**Results for crystals that contain oxygen: elastic constant C12 and shear modulus**

We calculated the elastic constant C12 and shear modulus of 10 crystals that contain oxygen with SevenNet-0, using SevenNet. The results are collected in the table.

| crystal | structure | C12 (GPa) | shear modulus (GPa) |
|---|---|---|---|
| Cs2YTa2O8 | P4/mmm | 8.9 | 20 |
| ZnAgAsO4 | I-4 | 48.6 | 17 |
| EuNb2O6 | P4/mmm | 50.8 | 50 |
| Li3SbO4 | I4/mmm | 53.3 | 69 |
| TaNbV2O10 | P4 | 60.2 | 40 |
| Sr2TiPbO6 | P4mm | 65.1 | 44 |
| LaTaSi2O8 | I-4m2 | 68.0 | 60 |
| Ba2TiRuO6 | P4/mmm | 106.8 | 75 |
| BaCaV2O6 | P4/mmm | 119.2 | 48 |
| HfSi2SnO8 | I-4 | 173.9 | 86 |

As a tendency, a higher elastic constant C12 went with a higher shear modulus in this table. The trend did not hold for BaCaV2O6 and Li3SbO4: BaCaV2O6 had the higher elastic constant C12 (119.2 GPa, against 53.3 GPa for Li3SbO4), but its shear modulus, 48 GPa, was lower than that of Li3SbO4, 69 GPa. The trend also failed for TaNbV2O10 and EuNb2O6. Although TaNbV2O10 had a higher elastic constant C12 than EuNb2O6 (60.2 GPa vs. 50.8 GPa), the shear modulus of TaNbV2O10 (40 GPa) was lower than that of EuNb2O6 (50 GPa).